Below are mean nearest-neighbour distance, lattice parameter c and band gap of 14 crystals of space group I4_1/a. None of the values is measured. They were computed in SIESTA with LDA. Unlike the other columns, the mean atomic mass is taken from the formula.

| crystal | mean nearest-neighbour distance (Å) | c (Å) | mean atomic mass (u) | band gap (eV) |
|---|---|---|---|---|
| CaMoO4 | 1.88 | 11.045 | 33.34 | 3.15 |
| ZnCu2O4 | 1.86 | 9.320 | 36.64 | 0.52 |
| GeSnO4 | 1.85 | 10.615 | 42.56 | 1.02 |
| Cu2PdO4 | 1.87 | 9.921 | 42.50 | 0.00 |
| SrMoO4 | 1.90 | 11.733 | 41.26 | 3.50 |
| CaSeO4 | 1.81 | 11.305 | 30.51 | 2.75 |
| HfGeO4 | 1.84 | 10.349 | 52.52 | 4.06 |
| AgTcO4 | 1.85 | 11.192 | 44.81 | 1.01 |
| Cu2PtO4 | 1.88 | 10.169 | 55.17 | 0.00 |
| CdCu2O4 | 1.90 | 9.319 | 43.36 | 0.23 |
| ZrGeO4 | 1.84 | 10.447 | 37.98 | 3.78 |
| ZrTiO4 | 1.89 | 10.310 | 33.85 | 3.12 |
| TiNbO4 | 1.90 | 10.009 | 34.13 | 0.00 |
| SrWO4 | 1.91 | 11.653 | 55.91 | 4.25 |

The lattice parameter c and the band gap tend to rise together. Crystals with a larger lattice parameter c mostly have a larger band gap. CaSeO4 and HfGeO4 form an exception. CaSeO4 has a larger lattice parameter c (11.305 Å against 10.349 Å). Its band gap is smaller all the same (2.75 eV against 4.06 eV). Split the table by whether the crystals contain copper. The 4 that do average 0.19 eV in band gap. The rest average 2.66 eV.